The table below lists the elastic constant C13 and Poisson's ratio of 7 crystals that contain copper, all calculated with MEAM in LAMMPS 22 Jul 2025.

```
crystal            C13 (GPa)  Poisson's ratio
Cu4Pt (R-3m)           118.5           0.3597
CoCu2 (P-3m1)          121.9           0.3473
CoCu (NiAs type)       147.9           0.3454
Co2Cu (CdI2 type)      137.4           0.3379
Co2Cu (P-3m1)          137.4           0.3379
NiCu4 (R-3m)            89.0           0.3281
Co2Cu (I4/mmm)         144.2           0.3176
```

Among the crystals listed, Cu4Pt has the highest Poisson's ratio, at 0.3597, while Co2Cu (I4/mmm) has the lowest, at 0.3176. In this set of crystals, the elastic constant C13 shows no clear dependence on the Poisson's ratio.